For 9 crystals of space group C222 I ran PBE calculations in the unnamed plane-wave code. The table shows the resulting density and band gap.

```
crystal,density (g/cm³),band gap (eV)
ZrSi2O6,2.578,5.05
HfSi2O6,3.535,4.94
Hf2SiO6,4.241,4.61
Si5GeC6,3.663,1.47
Cr2MoSi6,5.437,0.24
TiMo3Ge8,8.083,0.00
Ti3TaSi8,5.321,0.00
TiTa3Ge8,9.876,0.00
TaC5,6.552,0.00
```

The band gap and the density run against each other fairly well: a larger band gap mostly means a lower density, with some exceptions. I'd point to Hf2SiO6 and Si5GeC6 as one exception. The band gap is 4.61 eV for Hf2SiO6 and 1.47 eV for Si5GeC6, while the density is 4.241 g/cm³ for Hf2SiO6 and 3.663 g/cm³ for Si5GeC6, so the density of Hf2SiO6 is higher despite its larger band gap. The 3 crystals that contain oxygen have a mean band gap of 4.87 eV, the others one of 0.28 eV. With PBE, calculated band gaps usually come out below the measured values.